We calculated the maximum atomic spin moment and maximum gap near the Fermi level of 9 point defects in crystals that contain gallium with PBE, using Quantum ESPRESSO 7.5. The results are listed below.

```
crystal	crystal structure	defect	max. spin moment of an atom (μB)	max. gap near the Fermi level (eV)
Al2GaInO6	Cm	25% Cd	0.108	2.4
GaP	wurtzite	Ga vacancy, cell of 35 atoms	0.148	1.1
GaInCu2O4	P-3m1	In vacancy, cell of 31 atoms	0.217	0.3
Ga3InP4	R3m	Ga vacancy (site 3 of 3), cell of 31 atoms	0.231	0.7
Al5GaN6	P31m	C-doped, cell of 36 atoms	0.342	2.8
AlGa3O6	R3	Ga vacancy (site 1 of 3), cell of 39 atoms	0.421	2.7
GaInO3	R32	In vacancy, cell of 39 atoms	0.453	1.1
GaIn3O6	R3	N-doped, cell of 40 atoms	0.596	0.6
Ga3InO6	Cm	Ga vacancy (site 3 of 3), cell of 29 atoms	0.663	1.4
```

The maximum gap near the Fermi level is largest for C-doped Al5GaN6, at 2.8 eV, and smallest for the In vacancy in GaInCu2O4, at 0.3 eV. In this table the maximum gap near the Fermi level and the maximum atomic spin moment show no clear relation. The 3 crystals that contain aluminium have a mean maximum gap near the Fermi level of 2.6 eV, the others a mean of 0.9 eV.